### Calculated minimum direct gap, electron affinity and ionisation energy of films with (100) faces

Below are 8 films with (100) faces with their minimum direct gap, electron affinity and ionisation energy. All values come from PBEsol calculations run in SIESTA 5.4.2. Before these calculations, all structures had been relaxed with HSE06.

```
crystal,crystal structure,film,minimum direct gap (eV),electron affinity (eV),ionisation energy (eV)
LaZnPO(100),P4/nmm,12.0 Å,1.2,2.6,3.751
Sr2MgSb2(100),Cmc2_1,9.5 Å,0.7,2.6,3.339
CdAg2SiTe4(100),I-42m,6.3 Å,1.7,3.4,5.089
InAg2BS4(100),I-4,8.3 Å,1.6,3.9,5.189
GaAg2BS4(100),I-4,8.2 Å,1.7,3.9,5.617
Zn3Hg2Se5(100),Imm2,6.2 Å,1.6,4.1,5.643
MgSn2Pb2Se5(100),Imm2,8.3 Å,1.1,3.3,4.401
Ag2SiSe3(100),Cmc2_1,12.0 Å,1.3,4.1,5.324
```

The mean minimum direct gap is 1.6 eV for the 4 crystals that contain silver and 1.1 eV for all others. Sorting by minimum direct gap roughly sorts by ionisation energy too: a larger minimum direct gap mostly goes with a higher ionisation energy. The tendency does not hold for CdAg2SiTe4(100) and Zn3Hg2Se5(100). With a minimum direct gap of 1.7 eV against 1.6 eV, CdAg2SiTe4(100) still has an ionisation energy of 5.089 eV, which is lower than the 5.643 eV of Zn3Hg2Se5(100).